**Calculated maximum atomic spin moment and formation energy of crystals that contain fluorine**

For each of 9 crystals that contain fluorine, the maximum atomic spin moment and formation energy given in the table were obtained from PBE+U calculations carried out with VASP.

```
crystal	structure	max. spin moment of an atom (μB)	formation energy (eV/atom)
CsCo4Ag3F12	Amm2	2.77	-2.04
CsNiPdF5	Imma	1.83	-2.26
CoB2O4F	P3_2	1.95	-2.30
RbMnCuF6	P-1	3.84	-2.58
NaInNiF6	P321	1.85	-2.71
MnSb2F8	P2_1/c	4.68	-2.73
K2MgCoF6	P4/mmm	2.76	-3.11
NaVMnF6	P4_2nm	4.68	-3.13
SrNiF4	Cmc2_1	1.83	-3.28
```

With a formation energy of -2.04 eV/atom, CsCo4Ag3F12 stands at the top of the set. SrNiF4 stands at the bottom, with -3.28 eV/atom. The data do not indicate a systematic dependence of the maximum atomic spin moment on the formation energy. For K2MgCoF6 the formation energy is -3.11 eV/atom, for NaVMnF6 it is -3.13 eV/atom, practically the same. Their maximum atomic spin moment, however, is 2.76 μB and 4.68 μB respectively.